Table of lattice thermal conductivity at 300 K, volume per atom and density for crystals of two elements

Below are 7 crystals of two elements. Their lattice thermal conductivity at 300 K, volume per atom and density were computed at the PET-MAD-S 1.6+D3(BJ) level with UPET 0.3.1. The mean atomic masses require no calculation. They are taken from the formulas.

| crystal | structure | lattice thermal conductivity at 300 K (W/(m K)) | volume per atom (Å³) | density (g/cm³) | mean atomic mass (u) |
|---|---|---|---|---|---|
| SrTe | rock salt | 10.8 | 36.71 | 4.87 | 107.61 |
| MgSe | P4_2/mnm | 8.5 | 27.03 | 3.17 | 51.64 |
| MgTe | NiAs type | 4.1 | 25.70 | 4.91 | 75.95 |
| BeTe | R-3m | 18.4 | 23.33 | 4.86 | 68.31 |
| SnO2 | rutile | 42.5 | 12.00 | 6.95 | 50.24 |
| NiO2 | CdI2 type | 232.2 | 9.94 | 5.05 | 30.23 |
| ZnO | rock salt | 13.4 | 9.57 | 7.06 | 40.69 |

Next we compare the mean atomic mass with the lattice thermal conductivity at 300 K. Crystals with a higher mean atomic mass mostly have a lower lattice thermal conductivity at 300 K. SrTe and MgSe run against this tendency. Although SrTe has the higher mean atomic mass (107.61 u, compared with 51.64 u for MgSe), its lattice thermal conductivity at 300 K of 10.8 W/(m K) is higher than the 8.5 W/(m K) of MgSe.